**Results for point defects in crystals that contain sulfur: maximum atomic spin moment and maximum gap near the Fermi level**

The table lists 7 point defects in crystals that contain sulfur with their maximum atomic spin moment and maximum gap near the Fermi level. All values were calculated with HSE06+D3(BJ) in the unnamed plane-wave code. The crystal structures were relaxed beforehand with another method, r2SCAN+D3(BJ).

\begin{tabular}{lrrrr}
\hline
crystal & crystal structure & defect & max. spin moment of an atom (μB) & max. gap near the Fermi level (eV) \\
\hline
AlGa7Se5S3 & P3m1 & Ge-doped, cell of 48 atoms & 0.173 & 0.62 \\
SiS2 & Ibam & Sb-doped, cell of 36 atoms & 0.214 & 1.89 \\
Al3Ga5Se4S4 & P3m1 & P-doped, cell of 48 atoms & 0.235 & 0.79 \\
As2S3 & P2\_1/c & Cd-doped, cell of 40 atoms & 0.288 & 1.28 \\
Pt2Sn3S10 & C2/m & As-doped, cell of 45 atoms & 0.360 & 1.07 \\
Ti2Sn3Se4S6 & P3m1 & S vacancy (site 2 of 6), cell of 44 atoms & 0.599 & 0.25 \\
GeS2 & P4\_2/nmc & V-doped, cell of 24 atoms & 1.010 & 1.79 \\
\hline
\end{tabular}

In this table, the maximum atomic spin moment and the maximum gap near the Fermi level show no clear relation. The maximum gap near the Fermi level ranges from 0.25 eV for the S vacancy in Ti2Sn3Se4S6 to 1.89 eV for Sb-doped SiS2.